The following table gives net spin moments per atom for 12 crystals that contain iron. The values were obtained from PBE calculations performed with SIESTA 5.4.2. Unlike the other columns, the mean atomic mass is determined by the formula alone.

\begin{tabular}{lrrr}
\hline
crystal & structure & mean atomic mass (u) & net moment per atom (μB) \\
\hline
YFeCu & Imma & 69 & 0.499 \\
TiFe2O5 & Cmcm & 30 & 1.223 \\
La3Al2FeO9 & P-3m1 & 45 & 0.333 \\
Fe3Ni & Cu3Au type & 57 & 2.130 \\
FeCoNiPd & Pmm2 & 70 & 1.383 \\
MnFe2Co7Pt2 & Pmm2 & 81 & 1.772 \\
La3FeO6 & P3m1 & 57 & 0.500 \\
FeNiCuPd & Pmm2 & 71 & 1.042 \\
FeCoNi & Pmc2\_1 & 58 & 1.614 \\
Fe3Ni2 & Immm & 57 & 1.850 \\
CsFeS2 & Immm & 63 & 0.000 \\
NbFeB & Fmmm & 53 & 0.000 \\
\hline
\end{tabular}

Comparing mean atomic mass with net spin moment per atom across the table reveals no clear trend. Although their mean atomic mass is almost equal, at 69 u for YFeCu and 70 u for FeCoNiPd, the two differ markedly in net spin moment per atom: 0.499 μB against 1.383 μB.